# Table of density of states near the Fermi level and Fermi velocity: elemental crystals

For 8 elemental crystals, density of states near the Fermi level and Fermi velocity were calculated with SCAN, using VASP. The table gives the results. Structures come from an earlier relaxation with PBEsol.

| crystal | structure | DOS within 0.2 eV of the Fermi level (states/eV per atom) | mean Fermi velocity (×10⁵ m/s) |
|---|---|---|---|
| In | bcc | 0.439 | 15.95 |
| Zn | hcp | 0.167 | 15.19 |
| Al | P6_3/mmc | 0.387 | 13.40 |
| W | bcc | 0.407 | 8.80 |
| Ta | bcc | 1.295 | 6.27 |
| Ti | bcc | 2.091 | 3.21 |
| Mn | bcc | 1.660 | 2.94 |
| Tb | hcp | 1.898 | 1.73 |

2.091 states/eV per atom for Ti is the highest density of states near the Fermi level listed. The lowest is 0.167 states/eV per atom, for Zn. As a rule, where the Fermi velocity is higher, the density of states near the Fermi level is lower. The tendency does not always hold. For In, the Fermi velocity is higher than for Al (15.95 ×10⁵ m/s against 13.40 ×10⁵ m/s), and still its density of states near the Fermi level is higher (0.439 states/eV per atom against 0.387 states/eV per atom).